### Calculated effective hole mass, volume per atom and maximum zone-centre phonon frequency without LO shift of crystals of three elements

The table lists the effective hole mass, volume per atom and maximum zone-centre phonon frequency without LO shift of 7 crystals of three elements. All values were calculated with PBEsol in VASP 6.6.1.

\begin{tabular}{lrrrr}
\hline
crystal & structure & hole mass (mₑ) & volume per atom (Å³) & max. phonon at Γ, no LO shift (cm⁻¹) \\
\hline
ScInN2 & Pmc2\_1 & 1.6 & 14.78 & 598.2 \\
YScO3 & R-3c & 0.8 & 12.30 & 695.5 \\
CdZnS2 & P6\_3mc & 0.4 & 21.93 & 337.8 \\
AlGa2N3 & Cmc2\_1 & 0.5 & 11.06 & 704.3 \\
Sr2PbO4 & I4/mmm & 1.4 & 16.15 & 632.3 \\
In4AsP3 & Cm & 0.1 & 26.07 & 324.1 \\
Ba3TeO2 & I4/mmm & 0.3 & 30.43 & 330.9 \\
\hline
\end{tabular}

Ba3TeO2 has the largest volume per atom in the table, at 30.43 Å³. AlGa2N3 has the smallest volume per atom, at 11.06 Å³. In most cases, a higher maximum zone-centre phonon frequency without LO shift goes with a smaller volume per atom. There may be exceptions. Compare Sr2PbO4 with ScInN2. The maximum zone-centre phonon frequency without LO shift is higher for Sr2PbO4 (632.3 cm⁻¹) than for ScInN2 (598.2 cm⁻¹). But the volume per atom of Sr2PbO4 (16.15 Å³) is larger than that of ScInN2 (14.78 Å³).